## Computed band gap and Young's modulus of crystals that contain indium

Calculated band gap and Young's modulus are given here for 7 crystals that contain indium. The method is LAK, and the program is VASP 6.6.1.

```
crystal	band gap (eV)	Young's modulus (GPa)
Al2InAsP2 (P3m1)	1.45	114
InP (wurtzite)	1.38	76
AlInAs2 (P-4m2)	1.35	94
InP (zinc blende)	1.35	93
ScInN2 (P4/mmm)	1.26	292
Sc3InN4 (Pm-3m)	1.08	342
ScIn3N4 (Pm-3m)	0.79	258
```

In most pairs of crystals, the one with the larger band gap has the lower Young's modulus. One exception is Al2InAsP2. Its band gap of 1.45 eV exceeds the 1.35 eV of InP (zinc blende). Its Young's modulus, 114 GPa, is nevertheless higher than the 93 GPa of InP (zinc blende). The mean Young's modulus is 297 GPa for crystals that contain scandium. There are 3 of them. The remaining crystals average 94 GPa. The Young's modulus ranges from 76 GPa for InP (wurtzite) to 342 GPa for Sc3InN4.